A look at maximum zone-centre phonon frequency without LO shift, elastic constant C33 and density of states near the Fermi level in crystals of space group I4_1md

For 6 crystals of space group I4_1md, the maximum zone-centre phonon frequency without LO shift, elastic constant C33 and density of states near the Fermi level listed here come from calculations with PBEsol, carried out in the unnamed plane-wave code.

```
crystal  max. phonon at Γ, no LO shift (cm⁻¹)  C33 (GPa)  DOS within 0.2 eV of the Fermi level (states/eV per atom)
TiNbCN                                  667.4        616                                                       0.34
TiWN                                    650.3        353                                                       0.56
HfNbCN                                  637.9        595                                                       0.30
ZrNbCN                                  633.8        588                                                       0.33
WMoC                                    742.6        517                                                       0.40
TiMoC                                   712.8        290                                                       0.68
```

The elastic constant C33 and the density of states near the Fermi level tend to pull in opposite directions: where the elastic constant C33 is higher, the density of states near the Fermi level is usually lower. TiNbCN and HfNbCN go against the tendency: TiNbCN has the higher elastic constant C33 of the two (616 GPa against 595 GPa), while its density of states near the Fermi level is higher (0.34 states/eV per atom against 0.30 states/eV per atom). The series TiNbCN 616 GPa, ZrNbCN 588 GPa, HfNbCN 595 GPa shows no steady trend in the elastic constant C33 as one element is swapped for its heavier group neighbours.